# Calculated ionisation energy, electron affinity and mean nearest-neighbour distance of films with (11-20) faces

Calculated values of the ionisation energy, electron affinity and mean nearest-neighbour distance are reported here for 9 films with (11-20) faces. All calculations used r2SCAN as implemented in the unnamed plane-wave code.

```
crystal           crystal structure    film  ionisation energy (eV)  electron affinity (eV)  mean nearest-neighbour distance (Å)
Si5C3(11-20)                   P3m1   6.3 Å                   4.786                     4.7                                1.819
Al4C3(11-20)                   R-3m   6.6 Å                   4.874                     3.1                                1.947
MgSiN2(11-20)                  P3m1  10.8 Å                   4.708                     2.6                                1.763
ZnSnSbAs(11-20)                 R3m  10.6 Å                   5.006                     4.5                                2.561
Ca2BrCl3(11-20)               P-6m2   7.1 Å                   6.584                     1.8                                2.659
CsIBr2(11-20)                  R-3m   6.4 Å                   6.443                     4.1                                2.969
Mg4Se3S(11-20)                P-6m2  11.1 Å                   5.587                     2.7                                2.527
MgZnHgTe3(11-20)               P3m1   9.0 Å                   5.526                     3.8                                2.685
MgTe(11-20)               NiAs type   8.4 Å                   6.047                     3.7                                2.866
```

As a rule, though not without exception, the crystals with a larger mean nearest-neighbour distance also show a higher ionisation energy. MgTe(11-20) and Ca2BrCl3(11-20) run against this tendency. The mean nearest-neighbour distance of MgTe(11-20) is larger (2.866 Å against 2.659 Å), yet its ionisation energy is lower (6.047 eV against 6.584 eV). Of all entries, the mean nearest-neighbour distance is largest for CsIBr2(11-20), at 2.969 Å, and smallest for MgSiN2(11-20), at 1.763 Å.